I computed Fermi velocities for 7 crystals that contain nickel with LAK, using VASP 6.6.1. The results are in the table. Structural relaxation was done separately, with LDA. The mean atomic mass is not computed. I derived it from the formula.

| crystal | mean atomic mass (u) | mean Fermi velocity (×10⁵ m/s) |
|---|---|---|
| CoNi2Ru (C2/m) | 69.35 | 2.552 |
| TaCoNiSi (P4mm) | 81.67 | 2.650 |
| CoNiSiSn (P4mm) | 66.11 | 3.634 |
| CoNiSiGe (P4mm) | 54.59 | 3.674 |
| FeCoNi2 (C2/m) | 58.04 | 4.036 |
| Al2NiRu (P4/mmm) | 53.43 | 5.199 |
| MnNi3 (Cu3Au type) | 57.75 | 5.648 |

The Fermi velocity and the mean atomic mass tend to move in opposite directions here. Compare TaCoNiSi and CoNi2Ru. The Fermi velocity of TaCoNiSi is higher (2.650 ×10⁵ m/s against 2.552 ×10⁵ m/s), but its mean atomic mass, 81.67 u, is higher than that of CoNi2Ru, 69.35 u. Of all entries, MnNi3 has the highest Fermi velocity (5.648 ×10⁵ m/s) and CoNi2Ru the lowest (2.552 ×10⁵ m/s).